The following table holds calculated shear modulus and lattice parameter b for 6 crystals of space group P1. We run all calculations with PBE in VASP 6.6.1.

```
crystal      shear modulus (GPa)   b (Å)
Si5C7                     155.09  4.6920
SiGeSnO6                   20.13  5.2797
Li2AsPSe4                  13.83  5.5936
Ba2SeS3                    13.23  5.2636
Ba2Se3S                    12.53  5.4065
LiCuAgTeS3I                 9.70  5.8642
```

The table shows a tendency for shear modulus to fall where lattice parameter b rises. One departure is seen for SiGeSnO6, whose lattice parameter b of 5.2797 Å is larger than the 5.2636 Å of Ba2SeS3, while its shear modulus of 20.13 GPa is higher than the 13.23 GPa of Ba2SeS3. The table places Si5C7 at one end of the shear modulus range, with 155.09 GPa, and LiCuAgTeS3I at the other, with 9.70 GPa.